# Crystals of four elements: elastic constant C13, Young's modulus and maximum zone-centre phonon frequency without LO shift

Below are 9 crystals of four elements. The columns give their elastic constant C13, Young's modulus and maximum zone-centre phonon frequency without LO shift. These values come from r2SCAN calculations in the unnamed plane-wave code.

| crystal | structure | C13 (GPa) | Young's modulus (GPa) | max. phonon at Γ, no LO shift (cm⁻¹) |
|---|---|---|---|---|
| WMoSi2Ge2 | P4/mmm | 90 | 412 | 427.9 |
| BeCd5Se3S3 | P3m1 | 43 | 46 | 594.9 |
| ZrTiVN3 | P3m1 | 206 | 421 | 591.1 |
| La2Si3N4O3 | P-42_1m | 97 | 226 | 1024.3 |
| Nb4Ru2CN | P-3m1 | 170 | 221 | 628.6 |
| K4TaSbO6 | P3 | 3 | 38 | 804.9 |
| Hf2TaNbC4 | P4/mmm | 117 | 518 | 657.5 |
| Al3Ga3SbAs5 | P3m1 | 33 | 109 | 380.1 |
| CaCoNiGe2 | I-4m2 | 68 | 143 | 271.5 |

The maximum zone-centre phonon frequency without LO shift and the elastic constant C13 seem unrelated in this set.